Results for crystals of space group Cmmm that contain hydrogen: mean nearest-neighbour distance and lattice parameter b

We calculated the mean nearest-neighbour distance and lattice parameter b of 6 crystals of space group Cmmm that contain hydrogen with PBEsol in the unnamed code and give the results in the table. The mean atomic mass is read off the formula, so it does not depend on the calculations.

| crystal | mean nearest-neighbour distance (Å) | mean atomic mass (u) | b (Å) |
|---|---|---|---|
| Mg2NiH4 | 1.727 | 16 | 6.3606 |
| Zn2NiH4 | 1.682 | 28 | 6.4071 |
| Cd2NiH4 | 1.737 | 41 | 6.8720 |
| Ca2NiH4 | 1.824 | 20 | 7.0039 |
| RbKAl2H8 | 1.898 | 16 | 7.1352 |
| VAsH | 1.963 | 42 | 8.8726 |

Crystals with a larger mean nearest-neighbour distance mostly have a larger lattice parameter b as well, though not in every case. Mg2NiH4 and Zn2NiH4 go the other way. Although the mean nearest-neighbour distance of Mg2NiH4 is larger (1.727 Å versus 1.682 Å), its lattice parameter b of 6.3606 Å is smaller than the 6.4071 Å found for Zn2NiH4.